### Table of change in volume per atom, substitution energy and density of states near the Fermi level for antimony-doped crystals

Calculations with HSE06 in the unnamed plane-wave code give the change in volume per atom, substitution energy and density of states near the Fermi level for each of the 7 antimony-doped crystals in the table.

| crystal | crystal structure | defect | change in volume (%) | substitution energy (eV) | DOS within 0.4 eV of the Fermi level (states/eV per atom) |
|---|---|---|---|---|---|
| CoSn2 | I4/mcm | Sb-doped, cell of 24 atoms | 0.06 | 0.18 | 0.34 |
| Hf2Ge | I4/mcm | Sb-doped, cell of 24 atoms | 1.64 | 0.70 | 0.28 |
| FeSi | CsCl type | Sb-doped, cell of 32 atoms | 3.83 | 4.54 | 0.32 |
| CuSn | NiAs type | Sb-doped, cell of 32 atoms | 0.18 | 0.04 | 0.27 |
| Al | fcc | Sb-doped, cell of 36 atoms | 2.03 | 0.99 | 0.35 |
| Fe | fcc | Sb-doped, cell of 27 atoms | 2.26 | 0.05 | 0.51 |
| CoPtO2 | R-3m | Sb-doped, cell of 28 atoms | 5.23 | 4.34 | 0.33 |

The density of states near the Fermi level ranges from 0.27 states/eV per atom for Sb-doped CuSn to 0.51 states/eV per atom for Sb-doped Fe. The density of states near the Fermi level does not rise or fall with the change in volume per atom in any consistent manner here.

We consider neutral defects only, and the energies assume that atoms are exchanged with the pure elements.